### Density of states near the Fermi level, volume per atom and density of crystals that contain gallium from calculation

We calculated the density of states near the Fermi level, volume per atom and density of 13 crystals that contain gallium with PBEsol as implemented in VASP 6.6.1, and the table that follows reports the values obtained.

| crystal | structure | DOS within 0.2 eV of the Fermi level (states/eV per atom) | volume per atom (Å³) | density (g/cm³) |
|---|---|---|---|---|
| Ga4AsP2N | R3m | 0.06 | 18.5 | 4.829 |
| Ga3PN2 | P3m1 | 0.07 | 14.0 | 5.319 |
| Ga3SbPN | Cm | 0.12 | 18.9 | 5.494 |
| AlGa3Sb3N | Pmm2 | 0.15 | 22.9 | 5.578 |
| Ga5AsN4 | R3m | 0.18 | 13.2 | 6.025 |
| GaHgSe2 | R-3m | 0.19 | 21.3 | 8.360 |
| GaPd | P2_13 | 0.27 | 14.5 | 10.068 |
| GaCu6Si | Pmm2 | 0.27 | 11.8 | 8.433 |
| BaLi2Ga2 | I4/mmm | 0.39 | 23.2 | 4.157 |
| GaPb | NiAs type | 0.40 | 25.9 | 8.862 |
| MnGa4 | Im-3m | 0.44 | 16.8 | 6.600 |
| Cr4AlGaB4 | Cmmm | 0.56 | 9.3 | 6.236 |
| BaGa2 | P6/mmm | 0.68 | 28.0 | 5.471 |

Within the table, BaGa2 has the largest volume per atom, at 28.0 Å³, while Cr4AlGaB4 has the smallest, at 9.3 Å³. In the present set, the volume per atom varies without any clear dependence on the density. To obtain the density in g/cm³, the mean atomic mass in u is divided by the volume per atom in Å³, and the quotient is multiplied by 1.6605. With density values of 5.494 g/cm³ and 5.471 g/cm³, Ga3SbPN and BaGa2 are nearly equal in this respect, while their volume per atom values, 18.9 Å³ and 28.0 Å³, are clearly apart. It should be kept in mind that such calculations cannot tell whether each of these crystals can be made, and several are known only on paper.